**Crystals of four elements: Debye temperature and density**

Listed below are 16 crystals of four elements with their Debye temperature and density, all calculated in the unnamed code with PBEsol.

```
crystal               elastic Debye temperature (K)  density (g/cm³)
Ti2TaNbC4 (P4/mmm)                            778.9              8.3
VW2MoC4 (Pmm2)                                684.2             11.7
YSc2InN4 (I4/mmm)                             650.7              5.9
ZrHf2CN2 (Imm2)                               577.9             11.4
Ti2SnPbO6 (P4/mmm)                            529.4              7.2
MnCoRuSi (F-43m)                              521.9              8.6
BaSrHf2O6 (P4/mmm)                            491.3              8.0
TaNbIn2O8 (P2)                                445.0              7.2
Al3CoNiPt (P4mm)                              421.8              8.8
Ti2TaMoSi4 (Pmm2)                             384.1              6.8
MgSiAsP (I2_12_12_1)                          372.3              3.0
Ga4SbAs2P (P-42m)                             324.2              5.2
LiInCo4Se8 (F-43m)                            285.1              6.2
Zn6Te3SeS2 (P31m)                             257.5              5.3
AlGaCdSe4 (I-4)                               229.5              4.9
CuBiPCl (Pmn2_1)                              208.4              6.4
```

As a rule, the Debye temperature is higher where the density is higher, with some exceptions. Al3CoNiPt has a higher density than YSc2InN4 (8.8 g/cm³ against 5.9 g/cm³). Its Debye temperature, at 421.8 K, is nevertheless lower than the 650.7 K of YSc2InN4. The density ranges from 3.0 g/cm³ for MgSiAsP to 11.7 g/cm³ for VW2MoC4.